The table lists work function and density of states near the Fermi level for 9 films that contain gallium, all calculated with r2SCAN in the unnamed code. The crystal structures were relaxed beforehand with another method, PBE.

| crystal | crystal structure | film | work function (eV) | DOS within 0.2 eV of the Fermi level (states/eV per atom) |
|---|---|---|---|---|
| SrZrGa2Ag2(100) | Imm2 | 6.4 Å | 3.325 | 0.74 |
| La2AlGa3Ni2(100) | Cmmm | 4.2 Å | 3.448 | 0.98 |
| LaGa2Ni(100) | Cmmm | 6.4 Å | 3.700 | 0.81 |
| CaGa2(11-20) | P6_3/mmc | 9.0 Å | 3.870 | 0.63 |
| BaCaGa4P4(11-20) | P-3m1 | 5.9 Å | 3.979 | 0.35 |
| GaHg2PtPb2(11-20) | R-3m | 9.5 Å | 4.200 | 0.39 |
| Al5GaCo(001) | – | 13 Å, Ga at the surface | 4.221 | 0.43 |
| GaAg2Sn(11-20) | P-6m2 | 4.8 Å | 4.442 | 0.42 |
| Ga3Pd7(010) | C2/m | 8.2 Å | 4.642 | 0.40 |

Crystals with a larger work function mostly have a lower density of states near the Fermi level, though not without exceptions. Against the trend, the density of states near the Fermi level of GaAg2Sn(11-20) (0.42 states/eV per atom) is higher than that of BaCaGa4P4(11-20) (0.35 states/eV per atom), even though the work function of GaAg2Sn(11-20) is larger, 4.442 eV against 3.979 eV. At the top of the range, La2AlGa3Ni2(100) reaches a density of states near the Fermi level of 0.98 states/eV per atom. At the bottom stands BaCaGa4P4(11-20) with 0.35 states/eV per atom.